**Table of defect formation energy, maximum shift of a host atom, outward shift of the neighbours and density of states near the Fermi level for iridium vacancies**

The calculations covered 11 iridium vacancies. They were done in the unnamed plane-wave code with PBEsol. The table records the defect formation energy, maximum shift of a host atom, outward shift of the neighbours and density of states near the Fermi level for each.

```
crystal      crystal structure                                      defect  defect formation energy (eV)  max. shift of a host atom (Å)  mean outward shift of neighbours (Å)  DOS within 0.4 eV of the Fermi level (states/eV per atom)
TiIr2WO8                  Immm                Ir vacancy, cell of 23 atoms                         0.577                          0.252                                  0.17                                                        0.4
RhIrO4                    Cmmm                Ir vacancy, cell of 23 atoms                         4.378                          0.128                                  0.09                                                        0.6
Sc4Ir7Si6                Im-3m  Ir vacancy (6-fold site), cell of 33 atoms                         5.502                          0.059                                  0.06                                                        0.5
IrMo                      R-3m                Ir vacancy, cell of 31 atoms                         3.490                          0.033                                 −0.01                                                        0.9
LaIr3Ge2                P6/mmm                Ir vacancy, cell of 35 atoms                         1.462                          0.122                                 −0.01                                                        0.4
CuIr                      R-3m                Ir vacancy, cell of 31 atoms                         1.990                          0.067                                 −0.03                                                        1.0
Pt7Ir                     Cmmm                Ir vacancy, cell of 31 atoms                         0.854                          0.056                                 −0.03                                                        1.4
Ga3Co2Ir                P4/mmm                Ir vacancy, cell of 23 atoms                         0.730                          0.070                                 −0.03                                                        0.5
Al4CuIr                   I422                Ir vacancy, cell of 23 atoms                         2.674                          0.145                                 −0.06                                                        0.4
ThIr2Si2                P4/nmm  Ir vacancy (4-fold site), cell of 29 atoms                         2.779                          0.090                                 −0.06                                                        0.5
La2CuIr4Si3              P-4m2  Ir vacancy (site 1 of 3), cell of 29 atoms                         2.784                          0.128                                 −0.09                                                        0.6
```

Knowing the outward shift of the neighbours did not help to predict the density of states near the Fermi level here. The two were not clearly related. Among the crystals that contain copper, 3 in all, the outward shift of the neighbours averaged −0.06 Å. The remaining crystals averaged 0.02 Å. The defects carried no charge. Their energies assumed atoms were exchanged with the pure elements.